Crystals of three elements: calculated effective hole mass, band gap and formation energy

Using Quantum ESPRESSO 7.5 with rev-vdW-DF2, we computed the effective hole mass, band gap and formation energy of 7 crystals of three elements, and the table reports the results. The mean atomic mass in the table is not a result of the calculations but follows directly from the formula.

```
crystal        mean atomic mass (u)  hole mass (mₑ)  band gap (eV)  formation energy (eV/atom)
Ge4Te3Se (Pm)                    94           0.141            0.3                      -0.139
Ga2PI (R3m)                      74           0.388            0.5                      -0.235
B2PN (Pm)                        17           1.286            1.5                      -0.276
MoTeSe (Pmmn)                   101           1.408            0.7                      -0.438
W3Se5S (Cm)                     109           0.872            0.9                      -0.620
W3Se2S4 (Cm)                     93           0.754            0.9                      -0.824
ICl3F12 (Cm)                     29           3.345            1.4                      -0.941
```

A larger effective hole mass is mostly accompanied by a larger band gap in this set, though not in every case. An example that departs from the trend is MoTeSe. Its effective hole mass of 1.408 mₑ lies above the 0.872 mₑ of W3Se5S, yet its band gap is smaller: 0.7 eV against 0.9 eV. The values of the effective hole mass span a range between Ge4Te3Se, at 0.141 mₑ, and ICl3F12, at 3.345 mₑ.